Below are the mean nearest-neighbour distance, electron affinity and band gap of 8 films with (0001) faces, as calculated using PBEsol in VASP 6.6.1.

```
crystal	crystal structure	film	mean nearest-neighbour distance (Å)	electron affinity (eV)	band gap (eV)
CaMg2Bi2(0001)	P-3m1	22.8 Å	2.958	3.2	0.59
Li3Bi(0001)	P6_3/mmc	16.9 Å	2.722	2.4	0.57
Y2O3(0001)	P-3m1	17.7 Å	2.260	2.1	4.24
Gd2O3(0001)	R-3c	10.1 Å	2.195	1.2	1.69
In2O3(0001)	–	10 Å, In at the surface	2.083	5.2	1.41
Ga2O3(0001)	R-3c	13.4 Å	1.895	4.2	2.78
TiZnO3(0001)	R-3	4.6 Å	1.882	3.3	2.77
Al2O3(0001)	R-3c	17.4 Å	1.828	1.7	4.95
```

The largest band gap belongs to Al2O3(0001) (4.95 eV) and the smallest to Li3Bi(0001) (0.57 eV). Crystals whose band gap is larger mostly show a smaller mean nearest-neighbour distance. Y2O3(0001) and In2O3(0001) are an exception: the band gap of Y2O3(0001) is larger (4.24 eV against 1.41 eV), but its mean nearest-neighbour distance of 2.260 Å is larger than that of In2O3(0001) (2.083 Å).